Listed below are 15 crystals that contain scandium together with their volume per atom and formation energy, as calculated in VASP at the PBE level. Bear in mind that the mean atomic mass is a property of the formula alone and not an output of the calculations.

\begin{tabular}{lrrr}
\hline
crystal & volume per atom (Å³) & formation energy (eV/atom) & mean atomic mass (u) \\
\hline
Sc2Co2Os3C4 (Pbam) & 12.07 & 0.21 & 75 \\
YSc2N3 (P-3m1) & 12.58 & -1.81 & 37 \\
ScIr2 (cubic Laves) & 16.93 & -0.74 & 143 \\
Sc2AlGaN4 (P-1) & 10.43 & -1.17 & 30 \\
ScGa2As3 (Cm) & 25.56 & -0.46 & 68 \\
Sc2O3 (P-3m1) & 11.28 & -3.43 & 28 \\
Ca3Sc2Ni13 (R-3m) & 14.14 & -0.27 & 54 \\
Dy3Sc8Ni4 (Fm-3m) & 20.85 & -0.18 & 72 \\
ScBiO3 (P4mm) & 14.94 & -2.29 & 60 \\
Sc7InN8 (R-3m) & 11.72 & -1.62 & 34 \\
Sc3Al2Ga2InO12 (R3) & 10.67 & -2.68 & 32 \\
Sc4In3N7 (R-3m) & 12.17 & -0.94 & 44 \\
Sc2Ni3S2 (R-3m) & 15.24 & -0.77 & 47 \\
ScPd5 (F-43m) & 16.73 & -0.41 & 96 \\
Sc2VS4Cl2 (I4/mmm) & 28.59 & -1.34 & 38 \\
\hline
\end{tabular}

The formation energy and the mean atomic mass tend to rise together: a higher formation energy mostly goes with a higher mean atomic mass. Compare Sc2AlGaN4 with ScBiO3. The formation energy is −1.17 eV/atom for Sc2AlGaN4 and −2.29 eV/atom for ScBiO3, so Sc2AlGaN4 has the higher formation energy, but its mean atomic mass is lower: 30 u against 60 u. The tendency fails too for Ca3Sc2Ni13 relative to ScIr2. The formation energy of Ca3Sc2Ni13 is higher (−0.27 eV/atom and −0.74 eV/atom respectively), but its mean atomic mass is lower (54 u and 143 u respectively). Of the crystals in the table, 3 contain oxygen. Their formation energy averages −2.80 eV/atom, against −0.79 eV/atom for the others. For the formation energy, the extremes are Sc2Co2Os3C4 (0.21 eV/atom) and Sc2O3 (−3.43 eV/atom), the former being the highest and the latter the lowest.